**Calculated density of states near the Fermi level and work function for films with (11-20) faces**

The table lists density of states near the Fermi level and work function for 10 films with (11-20) faces. All values were calculated with WC in GPAW. r2SCAN was used for the relaxation that preceded these calculations.

\begin{tabular}{lrrrr}
\hline
crystal & crystal structure & film & DOS within 0.2 eV of the Fermi level (states/eV per atom) & work function (eV) \\
\hline
PtRu(11-20) & WC type & 6.9 Å & 1.56 & 5.1 \\
AgAu(11-20) & WC type & 4.3 Å & 0.29 & 5.0 \\
In2TeSe(11-20) & R-3m & 4.2 Å & 0.50 & 4.9 \\
NiTeSe(11-20) & P3m1 & 9.3 Å & 0.54 & 4.8 \\
Al3NiPt(11-20) & P3m1 & 8.2 Å & 0.37 & 4.8 \\
Si3C(11-20) & P3m1 & 10.1 Å & 0.14 & 4.6 \\
TaN(11-20) & WC type & 10.2 Å & 0.43 & 4.5 \\
GePb3C2(11-20) & P3m1 & 7.8 Å & 0.38 & 4.1 \\
SrAlSi(11-20) & P-6m2 & 8.5 Å & 0.48 & 3.7 \\
CaSi2(11-20) & R-3m & 7.6 Å & 0.60 & 3.5 \\
\hline
\end{tabular}

The highest density of states near the Fermi level belongs to PtRu(11-20) (1.56 states/eV per atom), and the lowest density of states near the Fermi level to Si3C(11-20) (0.14 states/eV per atom). Here the density of states near the Fermi level of a crystal does not help to predict its work function.